Computed elastic constant C11, elastic constant C44, maximum zone-centre phonon frequency without LO shift and lattice parameter a of selected crystals of space group Fm-3m

The following elastic constant C11, elastic constant C44, maximum zone-centre phonon frequency without LO shift and lattice parameter a of 8 crystals of space group Fm-3m come from calculations I ran in the unnamed code with LDA.

```
crystal,C11 (GPa),C44 (GPa),"max. phonon at Γ, no LO shift (cm⁻¹)",a (Å)
LiAg7,147,62,296.4,7.956
CaSiF6,205,11,726.8,7.750
Zn6SnO8,230,82,598.6,8.501
La2MnFeO6,335,93,659.8,7.546
BaLaZr2O6,358,31,811.8,8.243
BaLaTi2O6,378,103,766.6,7.806
CoPt7,393,113,217.3,7.708
La2MnCoO6,396,100,699.0,7.514
```

The elastic constant C11 ranges from 147 GPa for LiAg7 to 396 GPa for La2MnCoO6. I see a general tendency for elastic constant C44 and elastic constant C11 to increase together. The tendency does not hold for Zn6SnO8 and BaLaZr2O6. Although Zn6SnO8 has the higher elastic constant C44, 82 GPa compared with 31 GPa, its elastic constant C11 of 230 GPa is lower than the 358 GPa of BaLaZr2O6.

These results say nothing about whether each crystal can actually be made. Some of them exist only on paper.